### Calculated volume per atom, density of states near the Fermi level, band gap and density across crystals that contain oxygen

This table gathers 10 crystals that contain oxygen and gives the volume per atom, density of states near the Fermi level, band gap and density of each, as PBE+D3(BJ) predicts them in GPAW. PBE+D3(BJ) tends to give band gaps that are smaller than the measured values.

| crystal | volume per atom (Å³) | DOS within 0.2 eV of the Fermi level (states/eV per atom) | band gap (eV) | density (g/cm³) |
|---|---|---|---|---|
| In2O (Pn-3m) | 21.56 | 0.507 | 0.0 | 6.3 |
| CuO (wurtzite) | 11.39 | 1.166 | 0.0 | 5.8 |
| CdNiO4 (Amm2) | 10.70 | 0.490 | 0.0 | 6.1 |
| Sr2CuBr2O2 (I4/mmm) | 19.47 | 0.132 | 0.0 | 5.2 |
| NbVO4 (P-6m2) | 11.36 | 0.483 | 0.0 | 5.1 |
| NbWO4 (P-6m2) | 11.83 | 0.432 | 0.0 | 8.0 |
| MnCo2O6 (C2/m) | 10.35 | 0.741 | 0.0 | 4.8 |
| AuO2 (Cmcm) | 13.63 | 0.787 | 0.0 | 9.3 |
| CuO2 (Cmcm) | 9.45 | 0.976 | 0.0 | 5.6 |
| TiBrO (Pmmn) | 17.69 | 0.527 | 0.0 | 4.5 |

AuO2 has the highest density in the table, 9.3 g/cm³, while TiBrO has the lowest, 4.5 g/cm³. Knowing the volume per atom of a crystal here tells us little about its density. To get the density, divide the mean atomic mass by the volume per atom. Mass in u over volume in Å³, times 1.6605, yields g/cm³.